**Crystals with the wurtzite structure: mean nearest-neighbour distance and lattice parameter c**

The table lists mean nearest-neighbour distance and lattice parameter c for 6 crystals with the wurtzite structure. I calculated all values with PBE in GPAW 26.7.0.

```
crystal  mean nearest-neighbour distance (Å)  c (Å)
ZnO                                     2.00   5.29
WC                                      1.98   5.99
ZnS                                     2.36   6.30
ZnSe                                    2.48   6.64
ZnTe                                    2.67   7.15
GePb                                    2.78   7.45
```

Crystals with a larger mean nearest-neighbour distance mostly have a larger lattice parameter c too. Compare ZnO and WC. The mean nearest-neighbour distance of ZnO is larger (2.00 Å against 1.98 Å), but its lattice parameter c, 5.29 Å, is smaller than that of WC, 5.99 Å.